Computed outward shift of the neighbours, density of states near the Fermi level, maximum shift of a host atom and defect formation energy of point defects in crystals that contain germanium

We look at 12 point defects in crystals that contain germanium in this table. The outward shift of the neighbours, density of states near the Fermi level, maximum shift of a host atom and defect formation energy were calculated with r2SCAN, using the unnamed plane-wave code.

```
crystal      crystal structure                                                                      defect  mean outward shift of neighbours (Å)  DOS within 0.4 eV of the Fermi level (states/eV per atom)  max. shift of a host atom (Å)  defect formation energy (eV)
GeSn4C3                    R3m                                         Sn-on-Ge antisite, cell of 32 atoms                                  0.12                                                        0.2                            0.2                           1.1
Si4Ge3C                  P-42m  Ge-on-Si antisite, −3% biaxial strain in the (001) plane, cell of 32 atoms                                  0.06                                                        0.1                            0.1                           0.3
V2Mo8Si3Ge3                 C2                 Ge-on-Si antisite (next to 2 Ge and 8 Mo), cell of 32 atoms                                  0.03                                                        0.6                            0.0                           0.8
Ta2SiGe                   Pmm2                                         Ta-on-Ge antisite, cell of 32 atoms                                  0.01                                                        0.4                            0.2                           0.4
RhGe                      Pnma                                                Ge vacancy, cell of 31 atoms                                  0.01                                                        0.5                            0.1                           3.0
SrNi2Ge               P6_3/mmc                                         Ni-on-Ge antisite, cell of 32 atoms                                 −0.02                                                        0.6                            0.0                           1.7
Pt4Si3Ge                    Pm                                  Pt vacancy (site 1 of 4), cell of 31 atoms                                 −0.11                                                        0.3                            0.2                           1.8
Si2GeSnC2                I-4m2                                                Ge vacancy, cell of 53 atoms                                 −0.22                                                        0.1                            0.4                          −0.1
Ge2Sn                     P3m1                                  Sn vacancy (site 1 of 2), cell of 23 atoms                                 −0.24                                                        0.2                            0.3                           2.8
SiGe5Sn2                   R3m                                                Si vacancy, cell of 31 atoms                                 −0.47                                                        0.2                            1.9                           1.8
GePb4C3                  P-4m2                            C-on-Pb antisite (next to 2 C), cell of 32 atoms                                 −0.47                                                        0.2                            0.7                          −1.4
Si9GeSn4                   R3m                                  Sn vacancy (site 2 of 4), cell of 41 atoms                                 −0.48                                                        0.2                            0.6                          −0.2
```

The outward shift of the neighbours spans a range from −0.48 Å for the Sn vacancy in Si9GeSn4 to 0.12 Å for the Sn-on-Ge antisite in GeSn4C3. In most cases a larger outward shift of the neighbours goes with a smaller maximum shift of a host atom. Take the Sn-on-Ge antisite in GeSn4C3 and the Ni-on-Ge antisite in SrNi2Ge. The outward shift of the neighbours of the Sn-on-Ge antisite in GeSn4C3 is larger, 0.12 Å against −0.02 Å. But its maximum shift of a host atom is larger, 0.2 Å against 0.0 Å. A note on the defects: they carry no charge, and their energies assume atoms are exchanged with the pure elements.